The table gives electron affinity, band gap and ionisation energy for 6 films that contain tin, calculated with MS2 in VASP. The crystal structures were relaxed beforehand with PBE.

| crystal | crystal structure | film | electron affinity (eV) | band gap (eV) | ionisation energy (eV) |
|---|---|---|---|---|---|
| GeSnO4(100) | P-42_1m | 9.3 Å | 6.45 | 1.80 | 8.25 |
| ZnSnO3(100) | C2/m | 10.4 Å | 5.15 | 1.75 | 6.89 |
| SnO2(100) | rutile | 12.1 Å | 6.63 | 1.64 | 8.27 |
| Si4GeSn(100) | Imm2 | 8.1 Å, H-capped | 3.45 | 1.33 | 4.78 |
| PbSnS2(10-10) | R-3m | 7.3 Å | 4.22 | 0.90 | 5.12 |
| GeSnTeSe(11-20) | R3m | 6.3 Å | 4.27 | 0.53 | 4.80 |

Crystals with a larger band gap mostly have a higher ionisation energy as well. GeSnO4(100) and SnO2(100) go against this tendency. The band gap of GeSnO4(100) is 1.80 eV and that of SnO2(100) is 1.64 eV, but the ionisation energy of GeSnO4(100), 8.25 eV, is lower than that of SnO2(100), 8.27 eV.